Calculated transverse speed of sound, Poisson's ratio, lattice parameter a and bulk modulus of crystals of space group R3 that contain oxygen

This table gathers calculated values of transverse speed of sound, Poisson's ratio, lattice parameter a and bulk modulus for 16 crystals of space group R3 that contain oxygen. The calculations used SevenNet-l3i5 and were run in SevenNet.

```
crystal     transverse speed of sound (km/s)  Poisson's ratio  a (Å)  bulk modulus (GPa)
MgZn3Cd2O6                             2.382           0.3717  5.904                 110
NaAgBi2O6                              1.490           0.3798  5.727                  60
NaLiBi2O6                              1.798           0.3263  5.628                  53
LaYScAlO6                              3.787           0.2836  5.573                 154
MgCdSn2O6                              2.975           0.3173  5.456                 132
LiTa2AuO6                              2.392           0.3072  5.420                 118
ScTiRuBiO6                             2.156           0.3983  5.382                 142
TiMn2SnO6                              3.045           0.3590  5.322                 155
MgIn2GeO6                              3.438           0.2846  5.322                 143
Zn3TeO6                                2.391           0.3837  5.269                 140
ScHfTiCuO6                             2.878           0.3387  5.254                 139
Al2RuBiO6                              3.191           0.3058  5.246                 163
Y3Al4GaO12                             4.123           0.2709  5.224                 161
LuAlGa2O6                              3.303           0.3149  5.164                 177
Al3GaO6                                5.194           0.2666  4.870                 221
Co3NiO6                                2.884           0.3543  4.868                 155
```

Crystals with a higher bulk modulus tend to have a smaller lattice parameter a. For LaYScAlO6 and ScHfTiCuO6 the pattern is reversed: LaYScAlO6 leads in bulk modulus (154 GPa against 139 GPa), yet its lattice parameter a is larger (5.573 Å against 5.254 Å).

Likewise, Al2RuBiO6 combines a higher bulk modulus than Co3NiO6 (163 GPa compared with 155 GPa) with a lattice parameter a that is larger (5.246 Å compared with 4.868 Å). Among these crystals, MgZn3Cd2O6 has the largest lattice parameter a (5.904 Å) and Co3NiO6 the smallest (4.868 Å).